Calculations with WC in SIESTA 5.4.2 give the band gaps listed below for 8 crystals of space group C2/m that contain nitrogen. The structures entering these calculations were taken from an earlier relaxation with r2SCAN. The mean atomic masses are obtained from the formulas, not from the calculations.

| crystal | mean atomic mass (u) | band gap (eV) |
|---|---|---|
| Zr6CN5 | 52 | 0.00 |
| YInN2 | 58 | 1.18 |
| Hf6CN5 | 96 | 0.00 |
| Ti5MoN6 | 35 | 0.00 |
| YGaN2 | 47 | 1.46 |
| Hf2N2O | 80 | 1.92 |
| ScInN2 | 47 | 1.40 |
| YAlN2 | 36 | 0.97 |

The series YAlN2 0.97 eV, YGaN2 1.46 eV, YInN2 1.18 eV exchanges one element for the next member of its group, but the band gap does not change monotonically along it. No clear connection between the mean atomic mass and the band gap can be seen among these crystals.